### Lattice parameter a and maximum zone-centre phonon frequency without LO shift of crystals of space group Pm-3m

The table lists lattice parameter a and maximum zone-centre phonon frequency without LO shift for 6 crystals of space group Pm-3m, all computed with HSE06 in the unnamed plane-wave code.

<table>
<tr><th>crystal</th><th>a (Å)</th><th>max. phonon at Γ, no LO shift (cm⁻¹)</th></tr>
<tr><td>ZrV3C4</td><td>4.28</td><td>830.88</td></tr>
<tr><td>HfIn3N4</td><td>4.66</td><td>490.22</td></tr>
<tr><td>Y3GaO</td><td>4.68</td><td>430.67</td></tr>
<tr><td>CaCd3O4</td><td>4.72</td><td>402.84</td></tr>
<tr><td>Lu3MgO</td><td>4.72</td><td>349.30</td></tr>
<tr><td>Mg4TeSe3</td><td>5.60</td><td>271.05</td></tr>
</table>

A higher maximum zone-centre phonon frequency without LO shift usually goes with a smaller lattice parameter a.